The table below lists the formation energy, mean nearest-neighbour distance and density of states near the Fermi level of 6 crystals that contain lead. All values were calculated with r2SCAN in VASP 6.6.1.

```
crystal,structure,formation energy (eV/atom),mean nearest-neighbour distance (Å),DOS within 0.2 eV of the Fermi level (states/eV per atom)
HfNbPb2O6,P4/mmm,-2.5048,2.2010,0.4
PdPb2O3,Immm,-0.9135,2.1925,0.1
Li4PbP2,R-3m,-0.4672,2.5324,0.3
Ti3Co3Si2Pb,P-62m,-0.4243,2.3819,0.7
MoPbS4,Cmmm,-0.2432,2.4341,0.4
In5Pb3,C222,0.0128,3.2334,0.5
```

Crystals with a higher formation energy tended to have a larger mean nearest-neighbour distance as well. The trend was broken by PdPb2O3 and HfNbPb2O6: although the formation energy of PdPb2O3 (−0.9135 eV/atom) was higher than that of HfNbPb2O6 (−2.5048 eV/atom), its mean nearest-neighbour distance (2.1925 Å) was smaller than that of HfNbPb2O6 (2.2010 Å). Of all the crystals in the table, In5Pb3 had the highest formation energy (0.0128 eV/atom), and HfNbPb2O6 had the lowest formation energy (−2.5048 eV/atom).